**Calculated maximum shift of a host atom and defect formation energy for tin vacancies**

The rows hold 7 tin vacancies. Their maximum shift of a host atom and defect formation energy are calculated values, obtained with PET-OMat-S+D3(BJ) in UPET 0.3.1.

```
crystal     crystal structure                                                                defect  max. shift of a host atom (Å)  defect formation energy (eV)
Zn2GeSnO6                  R3                                          Sn vacancy, cell of 39 atoms                          0.501                          9.35
SiSnC2                   P3m1                            Sn vacancy (site 2 of 2), cell of 31 atoms                          0.076                          5.74
Sn3N4                   Fd-3m                            Sn vacancy (6-fold site), cell of 27 atoms                          0.172                          7.84
Ba3ZrSn2O9              P-3m1                                          Sn vacancy, cell of 44 atoms                          0.211                         10.90
SnO2                 P4_2/mnm                                          Sn vacancy, cell of 23 atoms                          0.073                         12.26
SnSe2               CdI2 type  Sn vacancy, −1% biaxial strain in the (0001) plane, cell of 26 atoms                          0.949                          1.78
Ge5Sn3                   P3m1                            Sn vacancy (site 1 of 3), cell of 31 atoms                          0.567                          1.92
```

Sort the rows by defect formation energy, and the maximum shift of a host atom mostly falls. The Sn vacancy in Zn2GeSnO6 and the Sn vacancy in SiSnC2 go against this. The Sn vacancy in Zn2GeSnO6 has the higher defect formation energy (9.35 eV against 5.74 eV) but the larger maximum shift of a host atom (0.501 Å against 0.076 Å). No crystal in the table exceeds the Sn vacancy in SnSe2 in maximum shift of a host atom, at 0.949 Å. None falls below the Sn vacancy in SnO2, at 0.073 Å.